Computed elastic constant C12, elastic constant C44 and shear modulus of crystals of three elements

For 11 crystals of three elements, the elastic constant C12, elastic constant C44 and shear modulus were calculated with PET-OMat-S using UPET, and the results are collected in the table.

```
crystal,C12 (GPa),C44 (GPa),shear modulus (GPa)
YSc7N8 (P4/mmm),76,152,143.98
Al3PN2 (I-4m2),66,102,74.01
Ti2TaRu3 (P4/mmm),135,87,89.56
Ta3V8W (R3m),159,59,58.13
AlCoCu (P3m1),99,54,52.68
Co5NiAg6 (P3m1),110,29,40.58
CaMnPb (P4/nmm),17,25,23.95
ZnGeN2 (R-3m),113,23,68.62
TaSbS8 (P422),34,17,29.72
Ta2SiC (R-3m),142,17,31.79
Al8Ge5B (R-3m),53,11,14.66
```

Crystals with a higher shear modulus mostly had a higher elastic constant C44 as well. Against this tendency, ZnGeN2 had a higher shear modulus than AlCoCu (68.62 GPa against 52.68 GPa) but an elastic constant C44 that was lower (23 GPa against 54 GPa). Among the crystals in the table, 3 contain nitrogen. Their mean shear modulus came to 95.54 GPa, while the remaining crystals averaged 42.63 GPa. Of the crystals in the table, YSc7N8 had the highest shear modulus, at 143.98 GPa, and Al8Ge5B the lowest shear modulus, at 14.66 GPa.